### Band gap and mean nearest-neighbour distance for a set of single layers that contain sulfur

Listed are 9 single layers that contain sulfur and their band gap and mean nearest-neighbour distance. The calculations used r2SCAN and were carried out in GPAW 26.7.0.

| crystal | band gap (eV) | mean nearest-neighbour distance (Å) |
|---|---|---|
| In2TeS | 1.766 | 2.63 |
| Mo4Te2SeS5 | 1.491 | 2.46 |
| WMoTeSeS2 | 1.358 | 2.48 |
| Ge2Bi2S5 | 0.902 | 2.72 |
| TaMoSe3S | 0.000 | 2.49 |
| NbMoSe3S | 0.000 | 2.49 |
| Nb2TeS3 | 0.000 | 2.52 |
| TiReS4 | 0.000 | 2.38 |
| TiTeS | 0.000 | 2.54 |

The mean nearest-neighbour distance does not follow the band gap in any consistent way here. At one end of the mean nearest-neighbour distance column stands Ge2Bi2S5 with 2.72 Å. At the other end stands TiReS4 with 2.38 Å.